**Calculated volume per atom and density of crystals of space group P6/mmm**

Calculated values (PBE, the unnamed code) of the volume per atom and density for 7 crystals of space group P6/mmm follow. The mean atomic mass is not a calculated result. It follows from the formula.

| crystal | volume per atom (Å³) | mean atomic mass (u) | density (g/cm³) |
|---|---|---|---|
| Ca3SiSe | 38.6 | 45 | 2.0 |
| Si6Ge | 16.7 | 34 | 3.4 |
| WTe3Cl2 | 35.9 | 106 | 4.9 |
| OsC3 | 8.0 | 57 | 11.7 |
| ScGa5S | 39.0 | 61 | 2.6 |
| AlBiO4 | 15.1 | 50 | 5.5 |
| Mg2Si3N | 25.1 | 24 | 1.6 |

Volume per atom ranges from 8.0 Å³ for OsC3 to 39.0 Å³ for ScGa5S. Density and volume per atom tend to move in opposite directions in this table. ScGa5S and Mg2Si3N do not fit. The density is higher for ScGa5S (2.6 g/cm³ against 1.6 g/cm³), while the volume per atom of ScGa5S is larger (39.0 Å³ against 25.1 Å³). ScGa5S is denser than Mg2Si3N although its volume per atom is larger. The reason is that its atoms are heavier on average: 61 u against 24 u.